# Densities of states near the Fermi level of crystals that contain rhenium

Here are calculated densities of states near the Fermi level for 18 crystals that contain rhenium. The calculations were done with PBE in GPAW. Before these calculations, the structures had been relaxed with PBEsol. The mean atomic mass needs no calculation and follows directly from each formula.

| crystal | structure | mean atomic mass (u) | DOS within 0.2 eV of the Fermi level (states/eV per atom) |
|---|---|---|---|
| Re2W | P-3m1 | 185.4 | 0.879 |
| TaVRe | Imma | 139.4 | 0.882 |
| NiReS4 | P2/m | 62.2 | 0.514 |
| Re3W | Pmma | 185.6 | 0.850 |
| ZnAlRe2Mo2 | Cm | 109.4 | 0.557 |
| ReWO6 | P4/mmm | 58.3 | 0.170 |
| TaReSi2Pb2 | C2/m | 139.6 | 0.349 |
| ReMoO6 | P4mm | 47.3 | 0.167 |
| Re7W | Pmmm | 185.9 | 0.814 |
| Sr2ReWO6 | Fm-3m | 64.1 | 0.317 |
| ZnAlRe2 | P4/mmm | 116.2 | 0.927 |
| Y2AlRe2Sb | Amm2 | 116.5 | 0.701 |
| FeReS4 | P2/m | 61.7 | 0.315 |
| AlCoNiRe | P4mm | 82.7 | 0.777 |
| ZnReS4 | P2/m | 63.3 | 0.465 |
| VRe3 | Cmmm | 152.4 | 0.914 |
| HfVRe | Imma | 138.5 | 0.504 |
| V2Ga2CoRe3 | R3m | 107.4 | 0.625 |

Sorting by density of states near the Fermi level puts the crystals roughly, but not exactly, in order of rising mean atomic mass. One case against the trend: for AlCoNiRe the density of states near the Fermi level is 0.777 states/eV per atom and the mean atomic mass is 82.7 u, for TaReSi2Pb2 the density of states near the Fermi level is 0.349 states/eV per atom and the mean atomic mass is 139.6 u. The higher density of states near the Fermi level here comes with the lower mean atomic mass. A further case is ZnAlRe2 compared with Re7W. Its density of states near the Fermi level is higher (0.927 states/eV per atom versus 0.814 states/eV per atom), and still the mean atomic mass comes out lower for ZnAlRe2, at 116.2 u against 185.9 u for Re7W. Density of states near the Fermi level ranges from 0.167 states/eV per atom for ReMoO6 up to 0.927 states/eV per atom for ZnAlRe2.